Here we collect 14 crystals that contain sulfur and their band gap, volume per atom and formation energy. Every value was calculated with LDA, using CP2K 2026.2. Measured volumes are usually slightly larger than those from LDA, so the calculated densities are slightly too high.

| crystal | band gap (eV) | volume per atom (Å³) | formation energy (eV/atom) |
|---|---|---|---|
| Sn2Sb4Te5S3 (Pm) | 0.00 | 28.27 | −0.1917 |
| Pb5S4O (I4/mmm) | 0.00 | 22.95 | −0.6288 |
| Fe2SeS (Pmc2_1) | 0.00 | 12.46 | −0.3639 |
| Sn6Te2Se3S (Pm) | 0.00 | 26.92 | −0.3434 |
| Sb2TeSeS (R3m) | 0.25 | 26.27 | −0.1712 |
| In4SeS3 (Pm) | 0.48 | 23.01 | −0.6036 |
| Mo3Se2S4 (P1) | 0.72 | 17.84 | −0.9664 |
| Al4Te2SeS (P3) | 0.74 | 26.03 | −0.5586 |
| MnZnS2 (Cm) | 0.99 | 18.89 | −0.7858 |
| MgZnCd2S4 (R3m) | 1.37 | 22.41 | −0.9061 |
| GeSeS (P1) | 1.48 | 23.64 | −0.3125 |
| Mg3Se2S (P-3m1) | 1.62 | 19.17 | −1.3109 |
| SiSeS (Ima2) | 1.77 | 24.62 | −0.5435 |
| MgZnSeS (R3m) | 1.77 | 22.15 | −1.0495 |

- The volume per atom ranges from 12.46 Å³ for Fe2SeS up to 28.27 Å³ for Sn2Sb4Te5S3.
- On the whole, the formation energy and the volume per atom go up together: a higher formation energy tends to come with a larger volume per atom.
- The trend breaks for Fe2SeS and MgZnCd2S4. Fe2SeS has a formation energy of −0.3639 eV/atom and MgZnCd2S4 one of −0.9061 eV/atom, yet the volume per atom is 12.46 Å³ for Fe2SeS and 22.41 Å³ for MgZnCd2S4, so smaller for Fe2SeS.
- Crystals that contain tellurium (4 of them) have a mean volume per atom of 26.87 Å³, compared with 20.71 Å³ for the others.